Films with (010) faces and their electron affinity, ionisation energy and band gap

The table lists the electron affinity, ionisation energy and band gap of 10 films with (010) faces. We calculate all values with vdW-DF-cx in SIESTA. For the geometry, we rely on a prior relaxation with PBEsol.

| crystal | crystal structure | film | electron affinity (eV) | ionisation energy (eV) | band gap (eV) |
|---|---|---|---|---|---|
| ZrS2(010) | P2_1/c | 9.5 Å | 3.18 | 3.926 | 0.747 |
| Cs2RbKS6(010) | Cm | 7.6 Å | 2.28 | 4.039 | 1.762 |
| CsGaSe3(010) | P2_1/c | 12.8 Å | 2.15 | 4.115 | 1.967 |
| Mg2Be4P3N(010) | Cm | 5.3 Å | 4.15 | 4.812 | 0.664 |
| Sc2S3(010) | C2/m | 16.4 Å | 4.21 | 5.253 | 1.040 |
| GaAgTeSe(010) | Cc | 12.9 Å | 4.04 | 5.254 | 1.217 |
| Al2GaInP4(010) | Cm | 9.8 Å | 4.38 | 5.361 | 0.985 |
| ZnGeN2(010) | Pna2_1 | 6.4 Å | 4.17 | 5.888 | 1.718 |
| HfTiO4(010) | P2_12_12 | 10.1 Å | 3.75 | 6.621 | 2.866 |
| TaVO5(010) | P2_1/m | 3.7 Å | 4.83 | 6.635 | 1.809 |

As a rule, the table shows a higher ionisation energy for crystals whose electron affinity is larger. Sc2S3(010) does not follow this trend. Its electron affinity is larger than that of HfTiO4(010) (4.21 eV against 3.75 eV), but its ionisation energy is lower (5.253 eV against 6.621 eV).